# The mean nearest-neighbour distance and work function of films that contain gold

The following table gives the mean nearest-neighbour distance and work function of 9 films that contain gold. Every value in it was calculated with PBE in VASP.

| crystal | crystal structure | film | mean nearest-neighbour distance (Å) | work function (eV) |
|---|---|---|---|---|
| InNiAuSn(11-20) | P3m1 | 6.3 Å | 2.62 | 4.39 |
| LaAu2Sn(110) | Heusler | 5.1 Å | 3.02 | 3.63 |
| In3Ag2Au(101) | – | 9 Å, Au at the surface | 2.85 | 3.90 |
| AuPt(10-10) | R-3m | 4.9 Å | 2.69 | 5.68 |
| Mg5Au(10-10) | R32 | 9.3 Å | 2.81 | 3.54 |
| CuAu2Pt3(100) | C2/m | 17.3 Å | 2.71 | 5.26 |
| TiAu3(100) | I4/mmm | 6.4 Å | 2.79 | 4.76 |
| CdAg2Au3(11-20) | – | 9 Å, Cd at the surface | 2.85 | 4.22 |
| LuAuSn(110) | half-Heusler | 9.4 Å | 2.85 | 3.94 |

As a rough rule, the larger the mean nearest-neighbour distance, the smaller the work function, with some exceptions. Compare In3Ag2Au(101) and Mg5Au(10-10). The mean nearest-neighbour distance is 2.85 Å for In3Ag2Au(101) and 2.81 Å for Mg5Au(10-10), the work function 3.90 eV and 3.54 eV. Here the crystal with the larger mean nearest-neighbour distance has the larger work function, contrary to the trend. CuAu2Pt3(100) and InNiAuSn(11-20) break the tendency too. I get a larger mean nearest-neighbour distance for CuAu2Pt3(100) (2.71 Å, compared with 2.62 Å for InNiAuSn(11-20)), but the work function of CuAu2Pt3(100) is larger, at 5.26 eV compared with 4.39 eV. Of the crystals in the table, LaAu2Sn(110) has the largest mean nearest-neighbour distance (3.02 Å) and InNiAuSn(11-20) the smallest (2.62 Å).